**Crystals that contain tellurium and their calculated volume per atom, bulk modulus, Young's modulus and longitudinal speed of sound**

Below are calculated values of the volume per atom, bulk modulus, Young's modulus and longitudinal speed of sound for 8 crystals that contain tellurium, obtained with Stillinger-Weber in LAMMPS.

| crystal | structure | volume per atom (Å³) | bulk modulus (GPa) | Young's modulus (GPa) | longitudinal speed of sound (km/s) |
|---|---|---|---|---|---|
| Cd3Hg2Te4S | Cm | 31.83 | 46.52 | 50.4 | 3.28 |
| Zn6TeSe5 | P3m1 | 23.84 | 73.20 | 81.5 | 4.64 |
| Zn8Cd2Te5Se4S | Pm | 26.17 | 66.60 | 74.7 | 4.36 |
| Zn2Cd4TeS5 | C2 | 24.51 | 66.00 | 93.3 | 4.85 |
| ZnCdHgTe3 | P1 | 31.92 | 45.77 | 47.9 | 3.25 |
| ZnCd3Te3S | R3m | 30.03 | 49.69 | 59.5 | 3.77 |
| ZnCd2Hg3Te6 | Cm | 32.85 | 44.10 | 45.6 | 3.10 |
| Zn2Cd2TeSe3 | Cm | 26.53 | 60.19 | 74.7 | 4.19 |

The Young's modulus is highest for Zn2Cd4TeS5 (93.3 GPa) and lowest for ZnCd2Hg3Te6 (45.6 GPa). The longitudinal speed of sound tends to follow the Young's modulus, being higher for most crystals whose Young's modulus is higher. For the 3 crystals that contain mercury, the mean Young's modulus comes to 48.0 GPa, and for the rest it comes to 76.7 GPa.